# Point defects in crystals that contain titanium, calculated gap between filled and empty levels, outward shift of the neighbours and maximum atomic spin moment

The table lists the gap between filled and empty levels, outward shift of the neighbours and maximum atomic spin moment of 6 point defects in crystals that contain titanium, calculated with PBEsol in Quantum ESPRESSO.

```
crystal,crystal structure,defect,gap between filled and empty levels (eV),mean outward shift of neighbours (Å),max. spin moment of an atom (μB)
BaTiO3,Pm,"Ti vacancy, cell of 29 atoms",0.0,0.187,0.38
BaSrTi2O6,R3m,"Ti vacancy (site 1 of 2), cell of 29 atoms",0.0,0.181,0.53
HfTiO4,C2/m,"Hf vacancy, cell of 35 atoms",0.1,0.172,0.93
ZrHf2TiO8,Pm,"Hf vacancy (site 1 of 2), cell of 23 atoms",0.0,0.103,0.74
CaTiSiO5,C2/c,"Ca vacancy, cell of 31 atoms",0.2,0.065,0.39
TiVO3,R3c,"O vacancy, cell of 39 atoms",0.1,-0.019,1.43
```

The largest outward shift of the neighbours in the table belongs to the Ti vacancy in BaTiO3 (0.187 Å), the smallest to the O vacancy in TiVO3 (-0.019 Å). The tendency is clear but not strict: a larger outward shift of the neighbours usually means a smaller gap between filled and empty levels. The tendency fails for the Hf vacancy in HfTiO4 and the Hf vacancy in ZrHf2TiO8. Although the Hf vacancy in HfTiO4 has the larger outward shift of the neighbours (0.172 Å against 0.103 Å), its gap between filled and empty levels is larger (0.1 eV against 0.0 eV).